Films that contain gallium: band gap, electron affinity and ionisation energy

In the following table, 17 films that contain gallium are compared by their band gap, electron affinity and ionisation energy. These values come from calculations with PBE0@PBE in GPAW. The crystal structures used here had been relaxed beforehand with a different method, PBE.

```
crystal,crystal structure,film,band gap (eV),electron affinity (eV),ionisation energy (eV)
BaGa2As2(010),P2_1/c,5.1 Å,1.932,2.139,4.071
Na2LiGaAs2(110),Cmce,4.6 Å,2.105,2.461,4.566
AlGa2As3(010),Imm2,12.2 Å,2.278,3.554,5.833
AlGa4As5(010),Cm,6.1 Å,1.647,4.194,5.841
Al2Ga3As5(100),Imm2,8.1 Å,2.411,3.452,5.863
GaAlAs2(100),C2,20.3 Å,2.263,3.601,5.864
Ga3AlAs4(11-20),P3m1,10.1 Å,2.518,3.371,5.889
AlGa2P2N(100),Imm2,7.3 Å,1.919,4.083,6.002
Ga5AsP4(010),Cm,5.9 Å,1.759,4.312,6.072
AlGa2InP4(010),Cm,5.9 Å,1.896,4.337,6.233
Ga3In2P5(100),Imm2,4.0 Å,3.201,3.153,6.354
Ga2Se3(010),–,"12 Å, Se at the surface",2.846,3.578,6.424
Al2GaInN4(010),Cm,4.9 Å,2.827,3.693,6.519
Al4GaAs2P3(100),Imm2,4.0 Å,3.494,3.115,6.610
AgGaS2(110),I-42d,4.1 Å,4.282,3.265,7.547
Ga2O3(0001),R-3c,6.8 Å,5.232,3.535,8.767
AlGaO3(11-20),R-3,9.9 Å,4.678,4.137,8.815
```

Of the crystals in the table, Ga2O3(0001) has the largest band gap, at 5.232 eV, and AlGa4As5(010) has the smallest band gap, at 1.647 eV. As a rough trend, the ionisation energy is higher for crystals whose band gap is larger. AlGa2As3(010) departs from this tendency: its band gap is larger than that of Ga5AsP4(010) (2.278 eV against 1.759 eV), yet its ionisation energy is lower (5.833 eV against 6.072 eV). Likewise, Al2Ga3As5(100) does not follow the pattern when it is compared with AlGa2InP4(010). With 2.411 eV for Al2Ga3As5(100) and 1.896 eV for AlGa2InP4(010), Al2Ga3As5(100) has the larger band gap, but its ionisation energy is lower (5.863 eV against 6.233 eV). The 9 crystals that contain arsenic have a mean band gap of 2.267 eV, while the others have a mean band gap of 3.360 eV. Although the band gap of BaGa2As2(010) (1.932 eV) is almost equal to that of AlGa2P2N(100) (1.919 eV), the ionisation energy differs clearly: 4.071 eV against 6.002 eV.